Calculated band gap and surface energy of films that contain aluminium

This table gives calculated values of the band gap and surface energy for 9 films that contain aluminium. The calculations were carried out with PBE in Quantum ESPRESSO 7.5.

```
crystal	crystal structure	film	band gap (eV)	surface energy (J/m²)
AlGa3Sb2As2(11-20)	P3m1	4.2 Å	1.579	0.361
Al2In3Sb3As2(100)	Imm2	6.7 Å	0.161	0.466
AlGa2As2P(010)	Imm2	4.0 Å	1.787	0.513
Al2GaAs2P(100)	I-4m2	4.0 Å	1.823	0.572
AlIn4P5(100)	I-4	9.3 Å	1.060	0.842
AlB2P3(11-20)	P3m1	5.1 Å	0.000	1.017
Sc2Al(11-20)	P6_3/mmc	4.9 Å	0.000	1.212
Al3Rh(110)	P4/mmm	6.1 Å	0.000	1.454
GaAlN2(11-20)	P3m1	9.5 Å	2.234	1.895
```

In this set, GaAlN2(11-20) stands at the top in surface energy, with 1.895 J/m², and AlGa3Sb2As2(11-20) at the bottom, with 0.361 J/m². For the crystals listed, the band gap and the surface energy appear to vary independently of each other. Grouping the table shows a difference in surface energy: a mean of 0.478 J/m² for the 4 crystals that contain arsenic, and 1.284 J/m² for the rest.